The table lists the electron affinity and minimum direct gap of 12 films with (100) faces, calculated with HSEsol in VASP. All calculations used structures previously relaxed with PBEsol.

```
crystal         crystal structure                    film  electron affinity (eV)  minimum direct gap (eV)
PaSbAs(100)                     –  9 Å, As at the surface                    4.03                    0.560
GaInAs2(100)               Pmn2_1                   6.2 Å                    4.52                    0.919
SrZnAsF(100)                    –  8 Å, As at the surface                    2.33                    1.728
Si5Ge(100)                   Imm2         7.7 Å, H-capped                    3.32                    1.841
AlPS4(100)                    I-4                   8.3 Å                    4.14                    3.192
SnO2(100)                  rutile                   7.1 Å                    6.17                    3.306
LaNbSi2O8(100)              I-4m2                  10.3 Å                    4.20                    3.918
TiGeO4(100)                Pmn2_1                   5.8 Å                    4.58                    4.589
HfTiO4(100)                    C2                   7.3 Å                    4.15                    4.692
SiGeO4(100)               P-42_1m                   6.5 Å                    5.01                    4.900
ZrTiO4(100)                 I-4m2                   3.9 Å                    3.05                    5.569
SiO2(100)                  rutile                  14.7 Å                    3.51                    6.479
```

The table shows no clear relation between electron affinity and minimum direct gap. The electron affinity hardly differs between GaInAs2(100) and TiGeO4(100), 4.52 eV against 4.58 eV, whereas the minimum direct gap differs clearly, 0.919 eV against 4.589 eV. Of the crystals listed, SnO2(100) has the largest electron affinity, 6.17 eV, and SrZnAsF(100) has the smallest, 2.33 eV.